For 10 point defects in crystals that contain nitrogen, the density of states near the Fermi level and change in volume per atom were calculated with r2SCAN using VASP, and the results are collected in the table below.

| crystal | crystal structure | defect | DOS within 0.4 eV of the Fermi level (states/eV per atom) | change in volume (%) |
|---|---|---|---|---|
| TaNbN2 | Imm2 | 25% B | 0.52 | 3.980 |
| ScN | rock salt | Ti-doped, cell of 32 atoms | 0.08 | -1.441 |
| Ga4As3N | Cm | 8.33% Ge | 0.12 | -0.038 |
| TaWN2 | Pmm2 | 12.5% Sb | 0.32 | 2.471 |
| CrMo3CN3 | P3m1 | O-doped, cell of 32 atoms | 0.46 | 0.135 |
| ZrHfN2 | P4/mmm | B-doped, cell of 32 atoms | 0.30 | 1.244 |
| Hf5TiC2N4 | C2/m | 20% Zr | 0.28 | 0.793 |
| NbN | NiAs type | 25% F | 0.52 | 8.150 |
| MoN | P6_3mc | Ge-doped, cell of 32 atoms | 0.44 | 1.315 |
| TaMoCN | P-6m2 | 12.5% B | 0.43 | 0.625 |

- As a general tendency, rather than a rule, the crystals with a larger change in volume per atom are also those with a higher density of states near the Fermi level.
- The tendency does not hold for TaWN2 with 12.5% Sb and O-doped CrMo3CN3. The change in volume per atom is 2.471 % for TaWN2 with 12.5% Sb and 0.135 % for O-doped CrMo3CN3, but the density of states near the Fermi level of TaWN2 with 12.5% Sb, 0.32 states/eV per atom, is lower than the 0.46 states/eV per atom of O-doped CrMo3CN3.
- Another case of this kind concerns B-doped ZrHfN2 and TaMoCN with 12.5% B. Of the two, B-doped ZrHfN2 has the larger change in volume per atom, 1.244 % as opposed to 0.625 %, whereas its density of states near the Fermi level is lower: 0.30 states/eV per atom against 0.43 states/eV per atom for TaMoCN with 12.5% B.
- Of the crystals in the table, NbN with 25% F has the largest change in volume per atom (8.150 %) and Ti-doped ScN the smallest (-1.441 %).